Calculations with LDA in SIESTA supplied the maximum atomic spin moment and density of the 8 crystals of two elements shown in the table.

| crystal | structure | max. spin moment of an atom (μB) | density (g/cm³) |
|---|---|---|---|
| NiCu | CsCl type | 0.00 | 9.719 |
| Co3Se4 | C2/m | 0.23 | 7.586 |
| MnSi | P2_13 | 0.72 | 6.321 |
| V3S4 | C2/m | 1.18 | 4.646 |
| CoCu | WC type | 1.42 | 9.678 |
| Co2Ni | P4/nmm | 1.56 | 9.757 |
| Mn3Ge | Cu3Au type | 1.56 | 8.713 |
| MnZn | CsCl type | 2.67 | 8.305 |

The table shows no clear relation between the maximum atomic spin moment and the density.